Maximum atomic spin moments of crystals that contain selenium, calculated values

Using VASP 6.6.1 with r2SCAN, the maximum atomic spin moments were calculated for 17 crystals that contain selenium, and the results are collected below. All calculations start from geometries previously relaxed with PBE. The mean atomic mass is not a calculated result but follows directly from the chemical formula.

```
crystal            mean atomic mass (u)  max. spin moment of an atom (μB)
MnSe (I-4m2)                         67                             4.322
LaFeSe3 (R3m)                        86                             3.356
CoSe2 (Pa-3)                         72                             1.049
AlMo4Se8 (F-43m)                     80                             0.239
Hf2TiVSe8 (Pm)                       91                             1.421
CoSe2 (Pnnm)                         72                             1.086
MnCdTeSe (P3m1)                      93                             4.481
FeMo4Se8 (F-43m)                     82                             3.616
MnGe3Se3S (R3m)                      68                             4.388
TaNb2VSe8 (Cmmm)                     87                             2.004
Cr2CdSe4 (spinel)                    76                             3.174
CrSe (NiAs type)                     65                             3.889
CrSe2O6 (P2_1/c)                     34                             2.078
Ba2CoNiSe4 (P4mm)                    89                             1.740
Cr2Se3 (R-3)                         68                             3.237
TlFe3Se3 (P6_3/m)                    87                             2.471
Nd2SeO2 (P-3m1)                      80                             2.678
```

The largest maximum atomic spin moment in the table belongs to MnCdTeSe (4.481 μB). The smallest belongs to AlMo4Se8 (0.239 μB). For these crystals, maximum atomic spin moment and mean atomic mass vary largely independently of one another. A mean maximum atomic spin moment of 4.397 μB is found for the 3 entries that contain manganese, as against 2.288 μB for the others.

It should be borne in mind that such calculations do not show whether every crystal listed can be synthesised. Some are known only as computed structures.